### Longitudinal speed of sound and elastic constant C33 of crystals that contain chlorine

Listed below are 11 crystals that contain chlorine with their longitudinal speed of sound and elastic constant C33, as calculated with PET-OMat-S in UPET 0.3.1. Unlike the other columns, the mean atomic mass was derived from the formula rather than calculated.

```
crystal    structure  mean atomic mass (u)  longitudinal speed of sound (km/s)  C33 (GPa)
Cd2PCl          P3m1                 72.81                               3.046      24.72
Li3AuCl4      I4/mmm                 44.95                               3.397      29.39
K3Co2Cl7      I4/mmm                 40.28                               3.980      44.85
K3BaSe2Cl     P4/mmm                 64.00                               3.229      49.02
BaHfPCl          R3m                 95.56                               3.268      60.69
Li4BrCl3        R-3m                 26.75                               4.694      60.71
LaClO         P4/nmm                 63.45                               4.550      79.61
Cu2NCl          P3m1                 44.14                               4.211      79.72
NaTiNCl          R3m                 30.08                               6.008     118.92
Ag2Cl      CdI2 type                 83.73                               3.057     120.85
Co2PCl         P-4m2                 46.07                               4.704     263.11
```

A higher longitudinal speed of sound mostly went together with a lower mean atomic mass. An exception was Co2PCl: its longitudinal speed of sound of 4.704 km/s was higher than the 3.980 km/s of K3Co2Cl7, yet its mean atomic mass, 46.07 u, was higher than that of K3Co2Cl7, 40.28 u.

The tendency did not hold for BaHfPCl and Cd2PCl either. Of the two, BaHfPCl had the higher longitudinal speed of sound (3.268 km/s, against 3.046 km/s for Cd2PCl), and yet the mean atomic mass of BaHfPCl, 95.56 u, was higher than the 72.81 u of Cd2PCl. NaTiNCl showed the highest longitudinal speed of sound in the table (6.008 km/s), while the lowest longitudinal speed of sound, 3.046 km/s, was found for Cd2PCl.